Data on band gap and mean nearest-neighbour distance for crystals that contain tungsten

Listed below are 7 crystals that contain tungsten with their band gap and mean nearest-neighbour distance, all calculated with PBE+rVV10L in VASP.

| crystal | band gap (eV) | mean nearest-neighbour distance (Å) |
|---|---|---|
| WMoTe4 (P-6m2) | 0.739 | 2.732 |
| TaW2Mo (P4/mmm) | 0.000 | 2.771 |
| WMoSe4 (P-6m2) | 0.932 | 2.541 |
| WMoS4 (P-6m2) | 0.989 | 2.413 |
| Ta2NbWGe8 (Pmmm) | 0.000 | 2.759 |
| WS2 (P6_3/mmc) | 1.067 | 2.417 |
| TiTaW2 (P4/mmm) | 0.000 | 2.776 |

For WMoS4 0.989 eV, WMoSe4 0.932 eV, WMoTe4 0.739 eV, where one element moves down its group, the band gap goes down at every step. Sorting by band gap shows a tendency: the larger the band gap, the smaller the mean nearest-neighbour distance, with some departures.

Consider WS2 and WMoS4. Although the band gap of WS2 is larger (1.067 eV against 0.989 eV), its mean nearest-neighbour distance is larger: 2.417 Å against 2.413 Å. Crystals that contain tantalum, 3 in all, reach a mean band gap of 0.000 eV. The remaining ones come to 0.932 eV.